# Densities of states near the Fermi level across crystals that contain aluminium

For 10 crystals that contain aluminium I calculated the densities of states near the Fermi level with PBE, using CP2K, and collected the results below. No calculation is behind the mean atomic mass. It is read off the formula.

\begin{tabular}{lrrr}
\hline
crystal & structure & DOS within 0.2 eV of the Fermi level (states/eV per atom) & mean atomic mass (u) \\
\hline
AlAg & Cmmm & 0.28 & 67.4 \\
Al4Ni2AgRu & R-3m & 0.30 & 54.3 \\
AlCuAg2 & I-4m2 & 0.32 & 76.6 \\
Al2CuPt & P2/m & 0.33 & 78.1 \\
Zn2AlNi3 & P4/mmm & 0.49 & 55.6 \\
Y2AlAg5 & R-3m & 0.57 & 93.0 \\
TiAlCoIr & P4mm & 0.61 & 81.5 \\
Al2CoIr & P2\_1 & 0.66 & 76.3 \\
V6AlSb & Pm-3 & 1.53 & 56.8 \\
Sc3Al & P6\_3/mmc & 1.54 & 40.5 \\
\hline
\end{tabular}

Mean atomic mass and density of states near the Fermi level don't follow each other in any obvious way here.